Crystals that contain oxygen: formation energy and band gap

The table below lists formation energy and band gap for 18 crystals that contain oxygen, calculated with optB86b-vdW in VASP. The mean atomic mass requires no calculation of the kind described here. It is fixed by the formula.

| crystal | formation energy (eV/atom) | band gap (eV) | mean atomic mass (u) |
|---|---|---|---|
| Y3GaO (Pm-3m) | -1.554 | 0.000 | 70.49 |
| TcO2 (fluorite) | -1.368 | 0.000 | 43.00 |
| TiSiN2O (Cc) | -1.807 | 2.467 | 23.99 |
| ZrGeO4 (R-3m) | -2.387 | 1.614 | 37.98 |
| TcO2 (P2_1/c) | -1.674 | 0.000 | 43.00 |
| Ba2GePbO6 (P4/mmm) | -2.134 | 0.000 | 65.05 |
| YAlO3 (cubic perovskite) | -3.506 | 2.883 | 32.78 |
| YVO4 (I4_1/a) | -3.251 | 2.686 | 33.97 |
| AlInO3 (cubic perovskite) | -2.090 | 0.000 | 37.96 |
| TcO2 (I4_1/amd) | -1.347 | 0.000 | 43.00 |
| Sc3Ga3WO12 (R3) | -2.763 | 3.240 | 37.89 |
| PbO (Pmn2_1) | -1.232 | 1.692 | 111.60 |
| Y3AlO (Pm-3m) | -1.511 | 0.000 | 61.94 |
| Ba2TiSnO6 (Pmm2) | -2.938 | 2.012 | 53.72 |
| Ge2As2O (Cmc2_1) | -0.394 | 0.433 | 62.22 |
| Si2GeSnO8 (P2/m) | -2.273 | 2.378 | 31.29 |
| Si3GeO8 (P2/m) | -2.601 | 3.781 | 23.74 |
| SiGePb2O8 (Cmm2) | -1.581 | 0.000 | 53.59 |

- As a tendency, the crystals whose band gap is larger show a lower formation energy.
- One departure from this concerns PbO and Ba2GePbO6. Although the band gap of PbO is larger, at 1.692 eV against 0.000 eV, its formation energy is higher, at -1.232 eV/atom against -2.134 eV/atom.
- The highest formation energy in the table is that of Ge2As2O, at -0.394 eV/atom, and the lowest is that of YAlO3, at -3.506 eV/atom.